### Density and volume per atom of crystals that contain molybdenum

The chgnet package calculations at the CHGNet 0.3.0 level supplied the density and volume per atom of the 13 crystals that contain molybdenum collected here.

| crystal | density (g/cm³) | volume per atom (Å³) |
|---|---|---|
| MoN (NiAs type) | 8.954 | 10.196 |
| W6MoN7 (P-6m2) | 14.823 | 10.379 |
| Co2NiMo2 (I4/mmm) | 9.587 | 12.764 |
| InAgMo2O8 (I-4) | 5.752 | 13.053 |
| ZrHfTiMoO8 (P2) | 5.523 | 13.569 |
| W2MoSi6 (C222) | 8.568 | 13.612 |
| WMoSi3Ge (Amm2) | 8.566 | 14.109 |
| W3MoO12 (Pmmm) | 6.058 | 14.381 |
| Sr3HfMoO7 (I4mm) | 6.102 | 14.724 |
| Rh3Mo2 (P-3m1) | 11.104 | 14.973 |
| WMo (Cmme) | 14.427 | 16.102 |
| ZrMoP (P-62m) | 7.476 | 16.151 |
| Mo2SbS2 (P2_1/m) | 6.517 | 19.251 |

MoN has the smallest volume per atom in the set, 10.196 Å³, while that of Mo2SbS2 is the largest, at 19.251 Å³. Knowing the volume per atom of a crystal here says little about its density. The density of a crystal is its mean atomic mass divided by its volume per atom. With the mass in u and the volume in Å³, multiplying by 1.6605 gives the density in g/cm³. A close match in volume per atom does not guarantee one in density. WMo (16.102 Å³) and ZrMoP (16.151 Å³) show this, with densities of 14.427 g/cm³ and 7.476 g/cm³.